This brief covers 9 crystals of three elements. Their band gaps, as listed in the table, were calculated with G0W0@PBE in VASP. Prior to these calculations, all structures were relaxed using HSE06. The values of mean atomic mass derive from the composition, not from the calculations.

| crystal | mean atomic mass (u) | band gap (eV) |
|---|---|---|
| GeSnC2 (P-4m2) | 54 | 1.76 |
| GaCuTe2 (I-42d) | 97 | 0.97 |
| Al2In3P5 (I-4m2) | 55 | 1.82 |
| NaScO2 (R-3m) | 25 | 3.28 |
| LiTaO3 (R3c) | 47 | 5.44 |
| GeSiC2 (P-4m2) | 31 | 2.11 |
| ScAgO2 (R-3m) | 46 | 3.46 |
| Na2CO3 (P6_3/mmc) | 18 | 5.97 |
| Ga2In3P5 (I-4m2) | 64 | 1.53 |

Of all entries, the band gap is largest for Na2CO3, at 5.97 eV, and smallest for GaCuTe2, at 0.97 eV. A higher mean atomic mass is, for the most part, accompanied by a smaller band gap. The tendency does not hold for LiTaO3 and NaScO2. Although LiTaO3 has a higher mean atomic mass (47 u, against 25 u for NaScO2), its band gap of 5.44 eV is larger than the 3.28 eV of NaScO2. A mean band gap of 4.54 eV is found for the 4 entries that contain oxygen, as against 1.64 eV for the others.